# Formation energy and net spin moment per atom in crystals of space group I4_1/amd

The table lists the formation energy and net spin moment per atom of 11 crystals of space group I4_1/amd, calculated with PBEsol in VASP. Mean atomic masses are taken from the formulas, not from the calculations.

| crystal | formation energy (eV/atom) | mean atomic mass (u) | net moment per atom (μB) |
|---|---|---|---|
| Fe2NO5 | -0.608 | 26 | 0.00 |
| CaFe2O4 | -1.716 | 31 | 0.00 |
| Fe2SbO5 | -1.081 | 39 | 0.00 |
| NaMo2O4 | -1.686 | 40 | 0.00 |
| Cu2SiO4 | -1.475 | 31 | 0.27 |
| VO2 | -2.423 | 28 | 0.33 |
| LiFeS2 | -0.663 | 32 | 0.63 |
| DyVO4 | -3.032 | 46 | 0.83 |
| HoAgS2 | -1.336 | 84 | 0.96 |
| EuVO4 | -2.836 | 44 | 1.00 |
| GdNbO4 | -3.152 | 52 | 1.17 |

In general, the mean atomic mass increases with the net spin moment per atom, though not in every case. Compare VO2 and Fe2SbO5. With 0.33 μB, the net spin moment per atom of VO2 is larger than the 0.00 μB of Fe2SbO5, yet its mean atomic mass, 28 u, is lower than 39 u. A mean net spin moment per atom of 0.16 μB holds for the 4 crystals that contain iron. The rest average 0.65 μB.